The values in this table are calculated density and maximum atomic spin moment for 7 crystals of three elements, obtained with PBEsol as implemented in GPAW 26.7.0. The mean atomic mass is not a calculated result but follows from the formula.

| crystal | structure | density (g/cm³) | mean atomic mass (u) | max. spin moment of an atom (μB) |
|---|---|---|---|---|
| MnHgTe2 | Cm | 6.703 | 128 | 3.98 |
| MnFePt6 | Fm-3m | 18.360 | 160 | 3.59 |
| FeCoPt | C2/m | 13.629 | 103 | 2.74 |
| KFeS2 | C2/c | 2.884 | 40 | 2.49 |
| FeSiGe | Ima2 | 6.682 | 52 | 1.05 |
| AlGaNi6 | P4/mmm | 8.470 | 56 | 0.27 |
| CeNi2As2 | I4/mmm | 8.417 | 81 | 0.19 |

The density is highest for MnFePt6 (18.360 g/cm³) and lowest for KFeS2 (2.884 g/cm³). Across the table, the density tends to be higher in crystals whose mean atomic mass is higher. MnHgTe2 and AlGaNi6 go against this tendency. The mean atomic mass of MnHgTe2 is higher (128 u against 56 u), yet its density is lower: 6.703 g/cm³ against 8.470 g/cm³. MnHgTe2 is less dense than AlGaNi6 even with heavier atoms. Density equals mean atomic mass over volume per atom, and the atoms of MnHgTe2 occupy more space (31.6 Å³ against 11.0 Å³). That volume difference is the cause.